Here are effective electron mass and lattice thermal conductivity at 300 K for 9 crystals that contain indium. All values come from PBEsol calculations run in VASP 6.6.1.

| crystal | structure | electron mass (mₑ) | lattice thermal conductivity at 300 K (W/(m K)) |
|---|---|---|---|
| ScGaIn2N4 | R-3m | 0.29 | 3.36 |
| Sc2Al2InN5 | C2/m | 0.55 | 7.69 |
| YSc2InN4 | P4mm | 0.24 | 9.73 |
| GaInAg2O4 | P-3m1 | 0.30 | 12.95 |
| MgGaInO4 | Imma | 0.26 | 15.36 |
| Al3InSb4 | P-43m | 0.12 | 16.63 |
| YAl2InN4 | I-4 | 0.25 | 21.08 |
| GaIn2P3 | P3m1 | 0.07 | 33.69 |
| Al2GaInN4 | R3m | 0.18 | 63.87 |

The lattice thermal conductivity at 300 K runs from 3.36 W/(m K) for ScGaIn2N4 up to 63.87 W/(m K) for Al2GaInN4. Roughly speaking, effective electron mass runs against lattice thermal conductivity at 300 K: a higher lattice thermal conductivity at 300 K mostly goes with a smaller effective electron mass. Compare MgGaInO4 with YSc2InN4: lattice thermal conductivity at 300 K is 15.36 W/(m K) and 9.73 W/(m K), effective electron mass is 0.26 mₑ and 0.24 mₑ. So MgGaInO4 has the higher lattice thermal conductivity at 300 K but the larger effective electron mass.